For 11 crystals that contain silicon, the band gaps given below were calculated with PW91 using VASP 6.6.1. The geometries used here come from an earlier relaxation with PBEsol. The mean atomic mass is given by the composition alone and requires no calculation of the crystal.

```
crystal      structure  mean atomic mass (u)  band gap (eV)
SiO2            rutile                  20.0           5.20
HfSiO4            P2_1                  45.1           4.80
Si3Ge3N8            Pm                  29.6           3.31
Si3GeC4          P-43m                  25.6           1.65
Cd4SiS6             Cc                  60.9           1.56
OsSi             P2_13                 109.2           0.51
Si3GeC2         C222_1                  30.2           0.33
HfTa5Si3C3          Cm                 100.3           0.00
SiGePbC           P3m1                  80.0           0.00
ZrCo6Si3Ge3      P-6m2                  57.5           0.00
Si6Ge5Sn          P3m1                  54.2           0.00
```

A mean band gap of 0.49 eV applies to the 4 crystals that contain carbon, while the rest average 2.20 eV. As the mean atomic mass increases, the band gap tends to decrease. OsSi has a higher mean atomic mass than ZrCo6Si3Ge3 (109.2 u against 57.5 u), yet its band gap is larger, at 0.51 eV against 0.00 eV.